## Calculated density, volume per atom and Fermi velocity of crystals of space group P-6m2

The table lists the density, volume per atom and Fermi velocity of 18 crystals of space group P-6m2, which we calculate with r2SCAN in VASP. We take the mean atomic mass from the formula, not from the calculations.

```
crystal,density (g/cm³),volume per atom (Å³),mean atomic mass (u),mean Fermi velocity (×10⁵ m/s)
CrBC,5.58,7.420,24.94,3.58
VBC,5.27,7.746,24.59,4.07
VMoN2,7.79,9.322,43.73,4.36
AlBC,2.89,9.536,16.60,10.78
TiWN2,10.79,9.996,64.93,2.59
WMoN2,12.69,10.066,76.95,6.34
Co3Cu,9.14,10.922,60.09,3.25
HfNbN2,11.24,11.058,74.85,4.66
CdSiN2,5.44,12.869,42.13,3.94
NiRh3,11.65,13.098,91.86,2.87
NiRu2Mo,11.00,13.464,89.20,3.08
Ru3Mo,11.80,14.042,99.79,4.91
Co2PBr,6.68,14.221,57.19,2.14
Cu2PdSn,8.71,16.790,88.06,7.85
ZrTi2,5.46,18.941,62.32,2.40
In2CuAg,8.66,19.218,100.26,10.36
Au2PdSn,12.38,20.758,154.77,7.73
SrAlSn,4.41,29.273,77.77,6.74
```

The Fermi velocity ranges from 2.14 ×10⁵ m/s for Co2PBr to 10.78 ×10⁵ m/s for AlBC. Sorting by mean atomic mass leaves the Fermi velocity without a clear pattern. The mean atomic mass of NiRu2Mo is 89.20 u and that of Cu2PdSn is 88.06 u, almost the same, yet the Fermi velocity differs clearly, 3.08 ×10⁵ m/s against 7.85 ×10⁵ m/s.